Elastic constant C11, isotopically pure lattice thermal conductivity at 300 K, density and estimated Vickers hardness of crystals that contain aluminium from calculation

For 12 crystals that contain aluminium, we calculated the elastic constant C11, isotopically pure lattice thermal conductivity at 300 K, density and estimated Vickers hardness with PET-OMat-S, using UPET. The results are given below.

```json
[
  {"crystal": "Al2In3P5 (R3m)", "C11 (GPa)": 120.1, "lattice thermal conductivity at 300 K, single isotopes (W/(m K))": 26.78, "density (g/cm³)": 3.82, "estimated Vickers hardness (GPa)": 5.40},
  {"crystal": "Al3As2P (I-4m2)", "C11 (GPa)": 135.4, "lattice thermal conductivity at 300 K, single isotopes (W/(m K))": 45.30, "density (g/cm³)": 3.20, "estimated Vickers hardness (GPa)": 6.32},
  {"crystal": "AlGa2In2N5 (I-4m2)", "C11 (GPa)": 282.6, "lattice thermal conductivity at 300 K, single isotopes (W/(m K))": 75.56, "density (g/cm³)": 5.90, "estimated Vickers hardness (GPa)": 12.40},
  {"crystal": "AlGaBAs3 (P3m1)", "C11 (GPa)": 132.8, "lattice thermal conductivity at 300 K, single isotopes (W/(m K))": 20.36, "density (g/cm³)": 4.51, "estimated Vickers hardness (GPa)": 6.88},
  {"crystal": "Al2GaBN4 (I-4)", "C11 (GPa)": 348.9, "lattice thermal conductivity at 300 K, single isotopes (W/(m K))": 59.46, "density (g/cm³)": 4.13, "estimated Vickers hardness (GPa)": 22.00},
  {"crystal": "Al2SbP (P-4m2)", "C11 (GPa)": 119.6, "lattice thermal conductivity at 300 K, single isotopes (W/(m K))": 34.18, "density (g/cm³)": 3.41, "estimated Vickers hardness (GPa)": 5.30},
  {"crystal": "AlP (zinc blende)", "C11 (GPa)": 125.8, "lattice thermal conductivity at 300 K, single isotopes (W/(m K))": 91.40, "density (g/cm³)": 2.30, "estimated Vickers hardness (GPa)": 7.21},
  {"crystal": "AlBP2 (R3m)", "C11 (GPa)": 181.3, "lattice thermal conductivity at 300 K, single isotopes (W/(m K))": 60.16, "density (g/cm³)": 2.56, "estimated Vickers hardness (GPa)": 10.41},
  {"crystal": "AlIn3P4 (P-43m)", "C11 (GPa)": 94.5, "lattice thermal conductivity at 300 K, single isotopes (W/(m K))": 32.77, "density (g/cm³)": 4.14, "estimated Vickers hardness (GPa)": 5.16},
  {"crystal": "GaAlSb2 (R3m)", "C11 (GPa)": 91.7, "lattice thermal conductivity at 300 K, single isotopes (W/(m K))": 28.51, "density (g/cm³)": 4.69, "estimated Vickers hardness (GPa)": 4.39},
  {"crystal": "Al2In3P5 (I-4m2)", "C11 (GPa)": 125.1, "lattice thermal conductivity at 300 K, single isotopes (W/(m K))": 24.81, "density (g/cm³)": 3.83, "estimated Vickers hardness (GPa)": 5.61},
  {"crystal": "Al2InAs3 (P3m1)", "C11 (GPa)": 108.8, "lattice thermal conductivity at 300 K, single isotopes (W/(m K))": 19.58, "density (g/cm³)": 4.28, "estimated Vickers hardness (GPa)": 5.05}
]
```

Crystals with a higher estimated Vickers hardness tend to have a higher elastic constant C11 as well. AlP departs from this trend. Its estimated Vickers hardness is higher than that of Al3As2P (7.21 GPa against 6.32 GPa), yet its elastic constant C11 is lower (125.8 GPa against 135.4 GPa). For the 3 crystals that contain boron, the mean estimated Vickers hardness is 13.10 GPa. The remaining crystals average 6.32 GPa. Of the crystals in the table, Al2GaBN4 has the highest estimated Vickers hardness (22.00 GPa) and GaAlSb2 the lowest estimated Vickers hardness (4.39 GPa).